This table gives calculated values of the Young's modulus, Poisson's ratio and volume per atom for 14 crystals that contain carbon. The calculations used PET-OMat-S and were carried out in UPET.

| crystal | Young's modulus (GPa) | Poisson's ratio | volume per atom (Å³) |
|---|---|---|---|
| Si8GeSnC2 (Cm) | 129 | 0.259 | 17.7 |
| Zr2AgC (P6_3/mmc) | 118 | 0.321 | 17.4 |
| Hf2Nb4C3 (C2/m) | 174 | 0.333 | 14.9 |
| Si4GeSn2C5 (Cm) | 246 | 0.214 | 13.8 |
| TaNb5C6 (R32) | 157 | 0.381 | 13.4 |
| VSnBC (P3m1) | 86 | 0.340 | 13.2 |
| Ti3TaC2 (P6_3/mmc) | 155 | 0.349 | 13.0 |
| NbCr2Al2MoC2 (P3m1) | 262 | 0.238 | 12.7 |
| Zr4CN3 (C2/m) | 354 | 0.246 | 12.4 |
| Hf2TaC3 (Immm) | 449 | 0.209 | 12.0 |
| Ta5NbC2N4 (Cm) | 426 | 0.257 | 11.8 |
| Hf2TiMoC4 (C2/m) | 440 | 0.219 | 11.3 |
| TiTaNbC3 (I4mm) | 441 | 0.239 | 11.0 |
| Cu2C (antifluorite) | 200 | 0.314 | 10.2 |

The Poisson's ratio and the Young's modulus vary largely in opposite directions: a higher Poisson's ratio usually coincides with a lower Young's modulus. Hf2Nb4C3 and Si8GeSnC2 do not follow the tendency. The Poisson's ratio is 0.333 for Hf2Nb4C3 and 0.259 for Si8GeSnC2, so higher for Hf2Nb4C3, while the Young's modulus of Hf2Nb4C3 (174 GPa) is higher than that of Si8GeSnC2 (129 GPa). Although the Poisson's ratio of Si8GeSnC2 (0.259) is close to that of Ta5NbC2N4 (0.257), the two crystals differ markedly in Young's modulus: 129 GPa against 426 GPa.